VASP 6.6.1 calculations at the SOGGA level were carried out for 9 point defects in crystals that contain oxygen, and the resulting distance to the site's neighbours, change in volume per atom, maximum atomic spin moment and gap between filled and empty levels are tabulated below.

```json
[
  {"crystal": "HfSiO4", "crystal structure": "I4_1/amd", "defect": "Ru-doped, cell of 48 atoms", "mean distance to neighbours (Å)": 2.2017, "change in volume (%)": -0.411, "max. spin moment of an atom (μB)": 2.804, "gap between filled and empty levels (eV)": 0.568},
  {"crystal": "TiO2", "crystal structure": "P4_2/mnm", "defect": "Cr-doped, cell of 24 atoms", "mean distance to neighbours (Å)": 1.9087, "change in volume (%)": -1.235, "max. spin moment of an atom (μB)": 1.878, "gap between filled and empty levels (eV)": 0.000},
  {"crystal": "HfO2", "crystal structure": "P4_2/nmc", "defect": "25% W", "mean distance to neighbours (Å)": 2.0542, "change in volume (%)": -2.573, "max. spin moment of an atom (μB)": 1.533, "gap between filled and empty levels (eV)": 0.842},
  {"crystal": "NiO", "crystal structure": "R-3m", "defect": "Pb-doped, cell of 28 atoms", "mean distance to neighbours (Å)": 2.3829, "change in volume (%)": 5.879, "max. spin moment of an atom (μB)": 1.292, "gap between filled and empty levels (eV)": 0.067},
  {"crystal": "Cu2GeO4", "crystal structure": "I4_1/amd", "defect": "Si-doped, cell of 28 atoms", "mean distance to neighbours (Å)": 1.6565, "change in volume (%)": -0.975, "max. spin moment of an atom (μB)": 0.561, "gap between filled and empty levels (eV)": 0.000},
  {"crystal": "MgO2", "crystal structure": "Pa-3", "defect": "Br-doped, cell of 48 atoms", "mean distance to neighbours (Å)": 2.1857, "change in volume (%)": 4.144, "max. spin moment of an atom (μB)": 0.463, "gap between filled and empty levels (eV)": 1.068},
  {"crystal": "SrTiO3", "crystal structure": "I4/mcm", "defect": "Si-doped, cell of 40 atoms", "mean distance to neighbours (Å)": 2.3310, "change in volume (%)": 4.677, "max. spin moment of an atom (μB)": 0.441, "gap between filled and empty levels (eV)": 0.000},
  {"crystal": "MgMoO4", "crystal structure": "P2/c", "defect": "V-doped, cell of 24 atoms", "mean distance to neighbours (Å)": 1.7853, "change in volume (%)": -1.186, "max. spin moment of an atom (μB)": 0.190, "gap between filled and empty levels (eV)": 0.000},
  {"crystal": "Ba2SnO4", "crystal structure": "I4/mmm", "defect": "Bi-doped, cell of 35 atoms", "mean distance to neighbours (Å)": 2.1896, "change in volume (%)": 2.471, "max. spin moment of an atom (μB)": 0.173, "gap between filled and empty levels (eV)": 0.000}
]
```

Crystals with a larger distance to the site's neighbours tend to have a larger change in volume per atom as well. This tendency is not followed by HfO2 with 25% W and Si-doped Cu2GeO4. Although HfO2 with 25% W has the larger distance to the site's neighbours (2.0542 Å against 1.6565 Å), its change in volume per atom is smaller (−2.573 % against −0.975 %).